## Crystals of space group P4_2/mnm: lattice parameter c, Young's modulus and entropy at 298 K

I ran PET-OMAD-S calculations in UPET 0.3.1 for 8 crystals of space group P4_2/mnm. The table gives their lattice parameter c, Young's modulus and entropy at 298 K.

```
crystal  c (Å)  Young's modulus (GPa)  entropy at 298 K (J/(K·mol of atoms))
InP       4.16                     56                                     33
CdO       3.68                     44                                     30
AlAs      4.03                     46                                     29
GaP       3.85                     90                                     27
GaN       3.18                    215                                     17
MgO       3.29                     92                                     15
AlN       3.11                    236                                     11
BeO       2.69                    290                                      8
```

The entropy at 298 K ranges from 8 J/(K·mol of atoms) for BeO to 33 J/(K·mol of atoms) for InP. Crystals with a higher entropy at 298 K mostly have a larger lattice parameter c as well. It is a tendency, not a strict rule. Against this, CdO has a higher entropy at 298 K than AlAs (30 J/(K·mol of atoms) against 29 J/(K·mol of atoms)). Its lattice parameter c, 3.68 Å, is smaller than that of AlAs, 4.03 Å.